The 12 crystals of space group Cm in the table are listed with their maximum atomic spin moment, formation energy and volume per atom. These were obtained from calculations with PBE+U in VASP 6.6.1. Mean atomic masses are obtained from the formulas, independently of any calculation.

| crystal | max. spin moment of an atom (μB) | formation energy (eV/atom) | volume per atom (Å³) | mean atomic mass (u) |
|---|---|---|---|---|
| MgCo7O8 | 2.65 | -1.509 | 12.16 | 35.30 |
| CsNiSn3O8 | 1.50 | -1.841 | 14.05 | 51.98 |
| Rb4VSbO5 | 0.00 | -1.861 | 25.53 | 54.05 |
| Ba3Mn2RuO9 | 3.73 | -2.429 | 14.13 | 51.13 |
| K3V8O17 | 1.81 | -2.467 | 13.09 | 28.46 |
| Nb4Mn3O13 | 4.57 | -2.619 | 15.29 | 37.22 |
| SrLa2Co2O7 | 2.92 | -2.683 | 12.98 | 49.61 |
| Ti2MnCu2F14 | 4.67 | -2.975 | 13.65 | 28.62 |
| RbTi3FeO8 | 4.28 | -2.999 | 12.25 | 31.76 |
| Li4Ti5V3O16 | 2.39 | -3.013 | 10.55 | 24.14 |
| RbTi3CrO8 | 2.93 | -3.133 | 12.17 | 31.47 |
| Sr4Mg3NiF16 | 1.85 | -3.841 | 13.92 | 32.75 |

The mean atomic mass and the volume per atom tend to rise together. Compare MgCo7O8 with K3V8O17: the mean atomic mass is 35.30 u and 28.46 u, so MgCo7O8 has the higher mean atomic mass. The volume per atom of MgCo7O8 (12.16 Å³) is nevertheless smaller than that of K3V8O17 (13.09 Å³). The largest volume per atom belongs to Rb4VSbO5 (25.53 Å³), the smallest volume per atom to Li4Ti5V3O16 (10.55 Å³).